Computed values of formation energy, product of resistivity and mean free path and Drude plasma energy for crystals that contain tin

For this report, the formation energy, product of resistivity and mean free path and Drude plasma energy of 6 crystals that contain tin were calculated with r2SCAN using the unnamed code, and the results are collected in the following table.

| crystal | formation energy (eV/atom) | resistivity × mean free path (×10⁻¹⁶ Ω m²) | Drude plasma energy (eV) |
|---|---|---|---|
| In2Ni3Sn (P6/mmm) | -0.2154 | 11.88 | 5.084 |
| CuAuSn (R-3m) | 0.0048 | 10.30 | 7.212 |
| NiCuSn2 (P-3m1) | -0.1108 | 9.54 | 7.122 |
| Cu4AuSn (F-43m) | 0.0331 | 9.01 | 7.285 |
| AuSn (P2_1/m) | -0.1002 | 8.79 | 8.460 |
| Cu2AgSn (P-6m2) | 0.2136 | 7.97 | 8.199 |

The two ends of the range of formation energy are Cu2AgSn, with the highest formation energy of 0.2136 eV/atom, and In2Ni3Sn, with the lowest formation energy of -0.2154 eV/atom. In most cases, the crystals with a larger product of resistivity and mean free path are the ones whose formation energy is lower, so the two properties tend to change in opposite directions. CuAuSn does not follow this trend, however: its product of resistivity and mean free path is larger than that of NiCuSn2 (10.30 ×10⁻¹⁶ Ω m² against 9.54 ×10⁻¹⁶ Ω m²), yet its formation energy, 0.0048 eV/atom, is higher than the -0.1108 eV/atom of NiCuSn2.